For 6 crystals with the wurtzite structure, we calculated the lattice parameter c and elastic constant C12. The calculations used PBE+D4 and were carried out in CP2K.

| crystal | c (Å) | C12 (GPa) |
|---|---|---|
| BP | 5.2459 | 58.6 |
| CuCl | 6.2693 | 46.6 |
| AlP | 6.3245 | 60.4 |
| InP | 6.8493 | 48.1 |
| CuI | 7.0222 | 39.0 |
| CdSe | 7.0991 | 42.4 |

Of all the crystals here, AlP has the highest elastic constant C12, at 60.4 GPa. CuI has the lowest, at 39.0 GPa. As a rule, the lattice parameter c is smaller where the elastic constant C12 is higher. The tendency does not hold for AlP and BP. Of the two, AlP has the higher elastic constant C12, at 60.4 GPa compared with 58.6 GPa. But its lattice parameter c of 6.3245 Å is larger than the 5.2459 Å of BP. Split the table in two. The 3 crystals that contain phosphorus average 55.7 GPa in elastic constant C12, and the remaining ones average 42.7 GPa.